### Table of mean nearest-neighbour distance and density for crystals that contain beryllium

This report covers 10 crystals that contain beryllium. Their mean nearest-neighbour distance and density were obtained from PET-OMat-S calculations carried out with UPET. The mean atomic mass is not a calculated property here. It is taken straight from the composition given by the formula.

```json
[
  {"crystal": "BeAlB", "structure": "half-Heusler", "mean nearest-neighbour distance (Å)": 2.1487, "density (g/cm³)": 2.544, "mean atomic mass (u)": 15.6},
  {"crystal": "ZnBe4Cu", "structure": "F-43m", "mean nearest-neighbour distance (Å)": 2.2694, "density (g/cm³)": 4.866, "mean atomic mass (u)": 27.5},
  {"crystal": "Be4Se3S", "structure": "P-43m", "mean nearest-neighbour distance (Å)": 2.1791, "density (g/cm³)": 3.811, "mean atomic mass (u)": 38.1},
  {"crystal": "BeSe", "structure": "rock salt", "mean nearest-neighbour distance (Å)": 2.4609, "density (g/cm³)": 4.902, "mean atomic mass (u)": 44.0},
  {"crystal": "BeFeNi2", "structure": "P4/mmm", "mean nearest-neighbour distance (Å)": 2.3192, "density (g/cm³)": 7.527, "mean atomic mass (u)": 45.6},
  {"crystal": "Be5Hg2TeS6", "structure": "R3m", "mean nearest-neighbour distance (Å)": 2.2094, "density (g/cm³)": 4.846, "mean atomic mass (u)": 54.7},
  {"crystal": "ZnBe2CdTeSe3", "structure": "Cm", "mean nearest-neighbour distance (Å)": 2.3591, "density (g/cm³)": 5.058, "mean atomic mass (u)": 70.0},
  {"crystal": "BeCu2SnSe4", "structure": "I-42m", "mean nearest-neighbour distance (Å)": 2.3531, "density (g/cm³)": 5.373, "mean atomic mass (u)": 71.3},
  {"crystal": "BeAu", "structure": "P2_13", "mean nearest-neighbour distance (Å)": 2.4903, "density (g/cm³)": 13.155, "mean atomic mass (u)": 103.0},
  {"crystal": "BeCd5Te4Se2", "structure": "P3m1", "mean nearest-neighbour distance (Å)": 2.6855, "density (g/cm³)": 5.388, "mean atomic mass (u)": 103.3}
]
```

Sorted from the largest mean nearest-neighbour distance to the smallest mean nearest-neighbour distance, the list starts with BeCd5Te4Se2 at 2.6855 Å and ends with BeAlB at 2.1487 Å. A larger mean nearest-neighbour distance is usually found in the crystals with a higher density, although not in every case. An example that breaks the trend is BeFeNi2, which has a higher density than BeSe (7.527 g/cm³ and 4.902 g/cm³) but a mean nearest-neighbour distance that is smaller (2.3192 Å and 2.4609 Å).